### Crystals that contain germanium: calculated minimum direct gap and mean nearest-neighbour distance

Calculated with TPSS in VASP, the minimum direct gap and mean nearest-neighbour distance of 7 crystals that contain germanium are collected in the table below. Mean atomic masses were derived from the formulas, not obtained from the calculations.

| crystal | structure | minimum direct gap (eV) | mean atomic mass (u) | mean nearest-neighbour distance (Å) |
|---|---|---|---|---|
| Ca2GeO4 | I4/mmm | 3.57 | 30.97 | 2.0023 |
| Si2GeSnO8 | Imm2 | 2.67 | 31.29 | 1.8096 |
| GeO2 | Fd-3m | 3.07 | 34.88 | 1.7227 |
| CaGaGeH | P3m1 | 1.00 | 45.86 | 2.0905 |
| Si3Ge5 | P3m1 | 0.46 | 55.93 | 2.4237 |
| Cs2GeCl6 | Fm-3m | 2.53 | 61.24 | 2.6481 |
| SiGe3 | R3m | 0.33 | 61.49 | 2.4371 |

Of all entries, Ca2GeO4 has the largest minimum direct gap at 3.57 eV, while SiGe3 has the smallest at 0.33 eV. Crystals with a higher mean atomic mass mostly have a smaller minimum direct gap, though not in every case.

Compare GeO2 with Si2GeSnO8. The mean atomic mass of GeO2 is higher (34.88 u against 31.29 u), yet its minimum direct gap (3.07 eV) is larger than that of Si2GeSnO8 (2.67 eV). For Cs2GeCl6 and SiGe3, mean atomic mass is almost identical at 61.24 u and 61.49 u, whereas minimum direct gap differs clearly, at 2.53 eV and 0.33 eV. Of the crystals in the table, 3 contain oxygen. Their mean minimum direct gap is 3.10 eV, compared with 1.08 eV for the remainder.